I ran PBE calculations in VASP 6.6.1 for 18 crystals that contain cobalt. The table gives their formation energy, degree of spin polarisation near the Fermi level and mean nearest-neighbour distance. The mean atomic mass was not calculated. It is read off from the formula of each crystal. These results do not tell us which of the crystals can be made. Some have never been made and exist only on paper.

\begin{tabular}{lrrrrr}
\hline
crystal & structure & formation energy (eV/atom) & degree of spin polarisation (\%) & mean atomic mass (u) & mean nearest-neighbour distance (Å) \\
\hline
CoPdRu2 & P4/mmm & 0.2064 & 5.44 & 91.9 & 2.59 \\
Mn7Co & Pmmm & 0.0027 & 7.96 & 55.4 & 2.50 \\
Co3Ir2Ru & P3m1 & 0.0827 & 9.95 & 110.4 & 2.54 \\
Co2Ni2SiGe & P-6m2 & -0.3025 & 18.01 & 56.0 & 2.34 \\
CoCu2Mo & Amm2 & 0.2330 & 19.81 & 70.5 & 2.54 \\
CaCoCO2 & P4/mmm & -0.6359 & 22.06 & 28.6 & 2.03 \\
Co3Ru & Cmmm & 0.1532 & 28.35 & 69.5 & 2.54 \\
Al3Co2Rh & P4/mmm & -0.7539 & 31.56 & 50.3 & 2.50 \\
Fe2CoNi2Pt3 & Pmm2 & -0.1727 & 49.54 & 109.2 & 2.60 \\
FeCoPt2 & I-4m2 & -0.1380 & 54.74 & 126.2 & 2.68 \\
Fe2Co3Cu3 & P-4m2 & 0.0974 & 54.95 & 59.9 & 2.51 \\
Fe2Co3Pt3 & Pmmm & -0.1389 & 55.61 & 109.2 & 2.59 \\
Co2NiCu3 & P4/mmm & 0.1339 & 59.59 & 61.2 & 2.48 \\
FeCo2Ni4Pt & P4mm & -0.0619 & 62.39 & 75.4 & 2.51 \\
MnFe3CoPd3 & Pmm2 & 0.0080 & 66.54 & 75.1 & 2.61 \\
CoCu2Ag & Pmmm & 0.2216 & 66.97 & 73.5 & 2.57 \\
Fe4Co3Ni & Cmmm & -0.0235 & 70.65 & 57.4 & 2.46 \\
Co3Ni3Cu2 & R-3m & 0.1548 & 76.03 & 60.0 & 2.43 \\
\hline
\end{tabular}

The highest degree of spin polarisation near the Fermi level belongs to Co3Ni3Cu2, with 76.03 %. The lowest belongs to CoPdRu2, with 5.44 %. Formation energy and degree of spin polarisation near the Fermi level don't seem to be related here in any clear way. With 0.1532 eV/atom and 0.1548 eV/atom, Co3Ru and Co3Ni3Cu2 are close in formation energy. In degree of spin polarisation near the Fermi level they are not, at 28.35 % against 76.03 %. The 3 crystals that contain ruthenium have a mean degree of spin polarisation near the Fermi level of 14.58 %. The others average 47.76 %.